## Crystals that contain nitrogen and their shear modulus, longitudinal speed of sound, formation energy and transverse speed of sound

For 19 crystals that contain nitrogen, the shear modulus, longitudinal speed of sound, formation energy and transverse speed of sound were calculated with MACE-MPA-0. The program used was MACE. The table below shows the results.

| crystal | structure | shear modulus (GPa) | longitudinal speed of sound (km/s) | formation energy (eV/atom) | transverse speed of sound (km/s) |
|---|---|---|---|---|---|
| Ti5Mo2C3N4 | Cm | 166.9 | 9.1 | -1.14 | 5.153 |
| Ti3CrN4 | Pm-3m | 124.8 | 8.3 | -1.43 | 4.689 |
| Zr5CN4 | C2/m | 150.1 | 8.0 | -1.61 | 4.618 |
| Zr2V3N5 | R-3m | 104.5 | 7.6 | -1.26 | 3.967 |
| YNbN2 | P3m1 | 126.2 | 7.6 | -1.29 | 4.260 |
| Y3Sc2InN6 | C2/m | 116.2 | 7.5 | -1.42 | 4.503 |
| YSc3In2N6 | Pmmm | 117.2 | 7.5 | -1.12 | 4.448 |
| HfTi5C2N2 | C2 | 102.1 | 7.3 | -1.12 | 3.975 |
| YSc3In2N6 | Cm | 109.3 | 7.2 | -1.15 | 4.282 |
| GaN | rock salt | 113.5 | 7.0 | -0.03 | 3.979 |
| Hf4C3N | Pm-3m | 216.2 | 6.8 | -1.29 | 4.083 |
| Ti3CrW2N6 | P-6 | 62.1 | 6.2 | -0.81 | 2.657 |
| Al6As4PN | Pm | 34.0 | 6.1 | -0.53 | 3.145 |
| HfTiN | Cmmm | 110.0 | 6.1 | -1.32 | 3.397 |
| Hf3Nb2SiN6 | P-3m1 | 93.2 | 6.0 | -1.17 | 2.986 |
| TiTaWN3 | P-62c | 78.8 | 5.9 | -0.90 | 2.560 |
| ZrHfN | Pmn2_1 | 86.1 | 5.4 | -1.28 | 2.941 |
| Hf2SN | Pmm2 | 86.4 | 5.1 | -1.31 | 2.761 |
| AlIn3Sb3N | R3m | 16.1 | 3.6 | -0.04 | 1.700 |

The table shows a tendency for the longitudinal speed of sound to increase with the transverse speed of sound. Some crystals do not fit this tendency. Compare YSc3In2N6 (Cm) and Zr2V3N5. YSc3In2N6 (Cm) has the higher transverse speed of sound, 4.282 km/s against 3.967 km/s. Its longitudinal speed of sound, however, is lower: 7.2 km/s against 7.6 km/s. The mean transverse speed of sound is 4.457 km/s for the 4 crystals that contain carbon and 3.485 km/s for the crystals that do not.